For 17 crystals of space group I-4m2 I computed the band gaps with PW91 in GPAW 26.7.0, and the results are collected in the table below. These calculations start from structures that had already been relaxed with PBEsol. Unlike the other columns, the mean atomic mass is simply worked out from the formula.

| crystal | mean atomic mass (u) | band gap (eV) |
|---|---|---|
| AlGa2Bi3 | 132.23 | 0.000 |
| Ga2GeTe4 | 103.21 | 0.000 |
| AlGa2Sb3 | 88.62 | 0.417 |
| ScGeSbSe4 | 79.32 | 0.000 |
| Y2AsPSe8 | 76.29 | 0.000 |
| Ga2SbAs2P | 73.67 | 0.000 |
| TaCoNiSi2 | 70.95 | 0.000 |
| HfVCoSi2 | 68.91 | 0.000 |
| AlGa2As3 | 65.20 | 0.906 |
| TaSi2BiO8 | 47.84 | 1.644 |
| AlGa2P3 | 43.23 | 1.628 |
| MgZn2S3 | 41.87 | 2.501 |
| NbSi2BiO8 | 40.50 | 0.983 |
| Al2GaP3 | 36.10 | 1.647 |
| Y2AsPO8 | 34.31 | 4.345 |
| GaB2P3 | 30.71 | 0.581 |
| Sc2AsPO8 | 26.98 | 4.010 |

Crystals with a larger band gap tend to have a lower mean atomic mass, though the trend is not strict. The trend breaks for AlGa2Sb3 relative to TaCoNiSi2, where a larger band gap (0.417 eV rather than 0.000 eV) comes with a mean atomic mass that is higher, namely 88.62 u rather than 70.95 u. The band gap decreases monotonically through AlGa2P3 1.628 eV, AlGa2As3 0.906 eV, AlGa2Sb3 0.417 eV, AlGa2Bi3 0.000 eV, which differ only by one element moving down its group. With PW91, calculated band gaps usually come out smaller than measured values. Calculations like these do not tell us whether all of these crystals can actually be made, and some of them exist only on paper.